We calculated the density, net spin moment per atom and mean nearest-neighbour distance of 19 crystals of three elements with PBE. The calculations used VASP. The table gives the results. The mean atomic mass follows directly from the composition. It is not computed.

| crystal | structure | density (g/cm³) | mean atomic mass (u) | net moment per atom (μB) | mean nearest-neighbour distance (Å) |
|---|---|---|---|---|---|
| La4Ni3O8 | I4/mmm | 6.891 | 57.3 | 0.11 | 2.16 |
| FeAuSi2 | Pmn2_1 | 8.933 | 77.2 | 0.24 | 2.38 |
| CeCu2Ge2 | I4/mmm | 7.729 | 82.5 | 0.12 | 2.61 |
| GdInO3 | C2/m | 7.108 | 64.0 | 1.40 | 2.17 |
| ZnCoTe2 | P3m1 | 5.828 | 94.9 | 0.51 | 2.58 |
| FeCo2S4 | C2/m | 5.113 | 43.1 | 0.26 | 2.24 |
| Ti3NbO8 | C2/m | 4.566 | 30.4 | 0.04 | 1.98 |
| RbVF3 | P6_3/mmc | 3.543 | 38.7 | 0.60 | 2.28 |
| MnPbO3 | P6_3/mmc | 7.835 | 62.0 | 0.60 | 2.09 |
| Zn2CoMo | P4/mmm | 8.666 | 71.4 | 0.41 | 2.61 |
| TbNi4Si | Cmmm | 8.528 | 70.3 | 1.02 | 2.45 |
| V2Mn2O7 | C2/m | 3.869 | 29.4 | 0.91 | 1.81 |
| TiVO4 | Cm | 3.790 | 27.1 | 0.17 | 1.83 |
| MnFe2Ni9 | P4/mmm | 8.585 | 57.9 | 1.20 | 2.49 |
| VCr2Te4 | C2/m | 6.431 | 95.0 | 1.28 | 2.75 |
| VCrSe2 | C2/m | 5.987 | 65.2 | 0.00 | 2.58 |
| VInO3 | R3c | 6.162 | 42.8 | 0.40 | 2.03 |
| HfNiF6 | Fm-3m | 4.498 | 43.9 | 0.25 | 2.00 |
| CoNiB | Fmmm | 8.183 | 42.8 | 0.22 | 2.12 |

- A trend links the two properties. When the mean atomic mass is higher, the mean nearest-neighbour distance is usually larger as well.
- An exception is MnPbO3. Its mean atomic mass of 62.0 u is higher than the 38.7 u of RbVF3. Its mean nearest-neighbour distance of 2.09 Å is smaller than the 2.28 Å of RbVF3.
- FeAuSi2 and VCrSe2 also break the trend. FeAuSi2 has the higher mean atomic mass (77.2 u vs. 65.2 u), yet its mean nearest-neighbour distance is smaller than that of VCrSe2 (2.38 Å vs. 2.58 Å).
- The mean nearest-neighbour distance is largest for VCr2Te4, at 2.75 Å, and smallest for V2Mn2O7, at 1.81 Å.

Measured volumes are usually slightly smaller than those from PBE. Densities from PBE are therefore slightly low.